## Results for crystals of space group P6_3/mcm that contain tin: volume per atom and lattice parameter c

My calculations with SevenNet-l3i5 in SevenNet 0.13.0 gave the volume per atom and lattice parameter c of the 7 crystals of space group P6_3/mcm that contain tin shown in the table.

```
crystal,volume per atom (Å³),c (Å)
Hf5CuSn3,20.68,5.813
Zr5CuSn3,21.38,5.897
Zr5SiSn3,21.49,5.905
Zr5AgSn3,22.05,5.934
Zr5AuSn3,22.16,5.970
Th5Sn3,31.09,6.458
La5Sn3,34.69,6.978
```

Of all the crystals in the table, La5Sn3 has the largest volume per atom (34.69 Å³) and Hf5CuSn3 the smallest (20.68 Å³). Without exception, the ranking of these crystals by lattice parameter c matches their ranking by volume per atom. I also looked at the series Zr5CuSn3 21.38 Å³, Zr5AgSn3 22.05 Å³, Zr5AuSn3 22.16 Å³. Here a single element is replaced by the next one down its group, and each replacement raises the volume per atom. If I only take the 4 crystals that contain zirconium, the mean volume per atom is 21.77 Å³. The other crystals give a mean of 28.82 Å³.